Point defects in crystals that contain copper compared by outward shift of the neighbours and maximum shift of a host atom

This table holds calculated values of outward shift of the neighbours and maximum shift of a host atom for 12 point defects in crystals that contain copper. The calculations used MACE-MPA-0 and were run in MACE 0.3.16.

| crystal | crystal structure | defect | mean outward shift of neighbours (Å) | max. shift of a host atom (Å) |
|---|---|---|---|---|
| NiCuSi | half-Heusler | Cu vacancy, cell of 23 atoms | -0.67 | 0.985 |
| CdCu2SnO4 | P312 | O vacancy (4-fold site), cell of 23 atoms | -0.25 | 0.591 |
| MnCuAs | P4/nmm | As vacancy, cell of 23 atoms | -0.20 | 0.403 |
| CuO | P4_2/mmc | O vacancy, cell of 31 atoms | -0.15 | 0.157 |
| Zn2InCuSe4 | I-42m | Zn vacancy, cell of 31 atoms | -0.12 | 0.149 |
| AlCu | P2_1/m | Al vacancy (10-fold site), cell of 31 atoms | -0.06 | 0.233 |
| Cu2HgSnS4 | I-42m | S-on-Sn antisite, cell of 32 atoms | -0.04 | 0.300 |
| MgAl2Cu | Cmcm | Mg vacancy, cell of 31 atoms | -0.03 | 0.063 |
| TaAlCu | Amm2 | Cu-on-Al antisite (next to 4 Al, 2 Cu and 6 Ta), cell of 36 atoms | -0.01 | 0.110 |
| Nb2AlCu | Pmmm | Nb-on-Al antisite, cell of 32 atoms | 0.02 | 0.043 |
| Al2NiCu | P4/mmm | Al-on-Ni antisite, cell of 32 atoms | 0.10 | 0.101 |
| Li2CuO2 | Immm | Cu vacancy, cell of 24 atoms | 0.16 | 0.334 |

In most pairs of crystals, the one with the larger outward shift of the neighbours has the smaller maximum shift of a host atom. Compare the Cu vacancy in Li2CuO2 and the Zn vacancy in Zn2InCuSe4: the outward shift of the neighbours is 0.16 Å for the Cu vacancy in Li2CuO2 and -0.12 Å for the Zn vacancy in Zn2InCuSe4, while the maximum shift of a host atom is 0.334 Å and 0.149 Å. Against the tendency, the maximum shift of a host atom of the Cu vacancy in Li2CuO2 is larger. Crystals that contain aluminium (5 in the table) reach a mean maximum shift of a host atom of 0.110 Å, compared with 0.417 Å for the rest.